Notes on films that contain aluminium: work function and density of states near the Fermi level

We look at 11 films that contain aluminium in this table. The work function and density of states near the Fermi level were calculated with r2SCAN+SOC, using the unnamed plane-wave code. The structures used here come from an earlier relaxation with r2SCAN.

| crystal | crystal structure | film | work function (eV) | DOS within 0.2 eV of the Fermi level (states/eV per atom) |
|---|---|---|---|---|
| Al4CuPt(11-20) | R-3m | 4.1 Å | 4.52 | 0.535 |
| Al4CuRu(100) | I422 | 8.9 Å | 4.39 | 0.504 |
| TaAl5Rh4(110) | P4/mmm | 6.2 Å | 4.65 | 0.609 |
| V3Al2WC2(11-20) | P3m1 | 7.3 Å | 3.94 | 0.536 |
| TiAl5Ru6(010) | Cmmm | 19.0 Å | 4.73 | 0.761 |
| Al2Pt(311) | antifluorite | 3.6 Å | 4.32 | 0.663 |
| Ta2AlC(10-10) | P6_3/mmc | 8.0 Å | 4.29 | 0.487 |
| Th2Al(101) | I4/mcm | 9.0 Å | 3.22 | 1.101 |
| Zr3AlIn2(110) | P4/mmm | 4.4 Å | 3.76 | 1.879 |
| LaAlSi2(11-20) | P-3m1 | 10.4 Å | 3.57 | 0.320 |
| Al3Ru4Mo(100) | I4/mmm | 10.6 Å | 4.88 | 0.606 |

Of all crystals here, Al3Ru4Mo(100) has the largest work function: 4.88 eV. Th2Al(101) has the smallest work function: 3.22 eV. Knowing the density of states near the Fermi level of a crystal in this table does not tell you much about its work function.